### Calculated bulk modulus and elastic constant C11, crystals of space group P4/mmm

We calculate bulk modulus and elastic constant C11 for 12 crystals of space group P4/mmm with PET-OMat-S, running UPET 0.3.1, and list the results below. The mean atomic mass follows from the formula of each crystal and is no output of the calculations. Some of these crystals exist only on paper, and calculations like these do not show which of them can be made.

| crystal | bulk modulus (GPa) | mean atomic mass (u) | C11 (GPa) |
|---|---|---|---|
| Co2Pd5Pt | 157.17 | 106 | 212.47 |
| Co3Cu | 170.54 | 60 | 308.59 |
| YCd4PO4 | 85.93 | 63 | 149.43 |
| ReW2O9 | 223.39 | 58 | 601.01 |
| TaNbRu2 | 225.34 | 119 | 355.39 |
| Mg2CoAg | 75.02 | 54 | 109.13 |
| MnFeCo2 | 159.29 | 57 | 295.68 |
| YCd4SbO4 | 75.47 | 72 | 117.73 |
| TiMo3 | 209.72 | 84 | 272.80 |
| Mn3Zn2Tl | 63.13 | 83 | 72.46 |
| TiVPb2O6 | 164.76 | 61 | 219.92 |
| TiTa2Ru3 | 233.04 | 119 | 351.17 |

The bulk modulus is highest for TiTa2Ru3 (233.04 GPa) and lowest for Mn3Zn2Tl (63.13 GPa). We see a general tendency for a higher elastic constant C11 to go with a higher bulk modulus. Not every pair follows the pattern. For ReW2O9 and TiTa2Ru3, the elastic constants C11 are 601.01 GPa and 351.17 GPa, so ReW2O9 has the higher elastic constant C11, yet the bulk moduli are 223.39 GPa and 233.04 GPa, and the bulk modulus of ReW2O9 is the lower one. We split the table: 3 crystals contain titanium and average 202.51 GPa for the bulk modulus, the remaining ones 137.25 GPa.